The calculations used PBEsol as implemented in GPAW. They were carried out for 9 crystals of space group I4/mmm that contain selenium. The table gives the resulting volume per atom and formation energy. Mean atomic masses come from the formulas alone. No calculation was needed for them.

| crystal | mean atomic mass (u) | volume per atom (Å³) | formation energy (eV/atom) |
|---|---|---|---|
| Sr3SeO2 | 62 | 22.03 | −2.277 |
| Pb3Te2Se | 159 | 31.62 | −0.401 |
| KNi2Se2 | 63 | 19.23 | −0.531 |
| Sn3TeSe2 | 107 | 27.78 | −0.366 |
| Ba3SeO2 | 87 | 26.90 | −2.146 |
| Ca3SeO2 | 39 | 18.21 | −2.380 |
| Sn3Te2Se | 115 | 29.36 | −0.316 |
| Ge3Te2Se | 92 | 24.26 | −0.127 |
| Te5Se3 | 109 | 27.39 | 0.052 |

The table shows a tendency. A higher mean atomic mass usually comes with a larger volume per atom. An exception appears with KNi2Se2 and Sr3SeO2. With 63 u, KNi2Se2 has the higher mean atomic mass, while Sr3SeO2 has 62 u. The volume per atom of KNi2Se2, 19.23 Å³, is smaller than the 22.03 Å³ of Sr3SeO2.